## Calculated mean nearest-neighbour distance and transverse speed of sound of crystals of space group Cmmm

Below are mean nearest-neighbour distance and transverse speed of sound of 11 crystals of space group Cmmm, all computed with PET-OMat-S using UPET 0.3.1.

| crystal | mean nearest-neighbour distance (Å) | transverse speed of sound (km/s) |
|---|---|---|
| SnPb3Te4 | 3.2492 | 1.58 |
| Y2MgNiCu | 2.7547 | 2.23 |
| MnPd7 | 2.7449 | 2.11 |
| AlIn3Au2 | 2.7426 | 1.44 |
| CaZn3Pd2 | 2.6756 | 2.32 |
| Co2WMo | 2.6346 | 2.97 |
| Ta2NbC3 | 2.2341 | 3.80 |
| YSc8AlN10 | 2.2194 | 5.74 |
| MgCdF4 | 2.0652 | 2.65 |
| Nb3VO8 | 2.0325 | 3.89 |
| BaNi3O4 | 2.0155 | 2.84 |

Broadly, a crystal with a larger mean nearest-neighbour distance has a lower transverse speed of sound. Compared with BaNi3O4, YSc8AlN10 has a larger mean nearest-neighbour distance (2.2194 Å, 2.0155 Å) and still a higher transverse speed of sound (5.74 km/s, 2.84 km/s).